**Calculated band gaps for crystals of space group Pmm2**

The table below lists the band gaps of 10 crystals of space group Pmm2, calculated with mBJ in VASP. Structural relaxation was done separately, with r2SCAN, prior to the calculations reported here. Unlike the other columns, the mean atomic mass comes from the formula alone and not from the calculations.

```
crystal    band gap (eV)  mean atomic mass (u)
In3AsP2              1.1                 80.22
YAlIn2N4             1.2                 50.19
Al4Sb3P              1.3                 63.02
YSc2AlN4             1.3                 32.73
Sc2GaInN4            2.4                 41.31
KLaTi2O6             3.0                 36.97
Sr2TiSnO6            3.2                 43.78
YTaPb2O6             3.2                 78.03
Sr2ZrTiO6            3.4                 41.03
CaZr2PbO6            4.3                 52.57
```

The largest band gap in the set belongs to CaZr2PbO6 (4.3 eV), and the smallest belongs to In3AsP2 (1.1 eV). The mean atomic mass and the band gap show no clear relation in this table. Separating out the 5 crystals that contain oxygen gives a mean band gap of 3.4 eV for that group and 1.5 eV for the remainder.